## Values of formation energy and mean nearest-neighbour distance in crystals that contain aluminium

For 13 crystals that contain aluminium, the formation energy and mean nearest-neighbour distance were calculated with LDA in SIESTA 5.4.2 and are given below.

```
crystal             formation energy (eV/atom)  mean nearest-neighbour distance (Å)
AlIn2Sb2As (P3m1)                       -0.128                               2.6622
ZrHf2Ti3Al2Ni (Pm)                      -0.292                               2.6333
Al2In3Sb3P2 (Imm2)                      -0.151                               2.5879
Al2CuAgTe4 (Ama2)                       -0.169                               2.5709
Al4NiCu (C2/m)                          -0.220                               2.5680
Al12CuRu (Amm2)                         -0.124                               2.5419
Al5CuRu4 (P-6m2)                        -0.388                               2.5262
AlNiCu2 (F-43m)                         -0.283                               2.4431
AlGa4Sb2AsP2 (Cm)                       -0.270                               2.4144
Al4As3P (Amm2)                          -0.520                               2.4090
AlGaCu2Se4 (I-4)                        -0.491                               2.3991
AlIn5PN5 (P3m1)                         -0.405                               2.1154
CdAl2O4 (spinel)                        -2.957                               1.9520
```

The highest formation energy belongs to Al12CuRu and the lowest formation energy to CdAl2O4. The formation energy follows the mean nearest-neighbour distance in most cases: a larger mean nearest-neighbour distance, a higher formation energy. ZrHf2Ti3Al2Ni and Al12CuRu do not follow this: ZrHf2Ti3Al2Ni has the larger mean nearest-neighbour distance (2.6333 Å against 2.5419 Å), but its formation energy is lower (-0.292 eV/atom against -0.124 eV/atom).